The following table contains calculated values of maximum atomic spin moment, surface energy and work function for 10 films that contain palladium. The calculations were carried out in VASP with PBE.

```
crystal,crystal structure,film,max. spin moment of an atom (μB),surface energy (J/m²),work function (eV)
Ni5Pd(100),C2/m,18.6 Å,0.768,2.00,5.0
Ni4Pd(10-11),R-3m,4.5 Å,0.848,1.93,4.9
NiPd(100),C2/m,17.4 Å,0.878,1.50,5.0
CoNi2Pd(010),C2/m,3.9 Å,2.021,1.95,4.5
CoNi3Pd2(010),Amm2,5.6 Å,2.038,1.82,4.8
Fe3Pd(010),Cmmm,8.4 Å,2.864,1.67,4.7
Fe2CoPd(110),P4/mmm,3.9 Å,2.982,1.92,4.6
FeCoPd2(110),Pmmm,8.8 Å,3.081,1.54,4.8
FePd(11-20),R-3m,6.8 Å,3.093,1.66,4.4
GdPdRuSi2(100),I-4m2,4.1 Å,6.756,1.69,4.1
```

A mean work function of 4.8 eV is found for the 5 crystals that contain nickel, and one of 4.5 eV for all the others. It can be seen that work function and maximum atomic spin moment mostly run in opposite directions: the crystals with a larger work function usually have a smaller maximum atomic spin moment. The trend does not hold everywhere. Compared with CoNi2Pd(010), FeCoPd2(110) has a larger work function (4.8 eV against 4.5 eV), but its maximum atomic spin moment is larger (3.081 μB against 2.021 μB).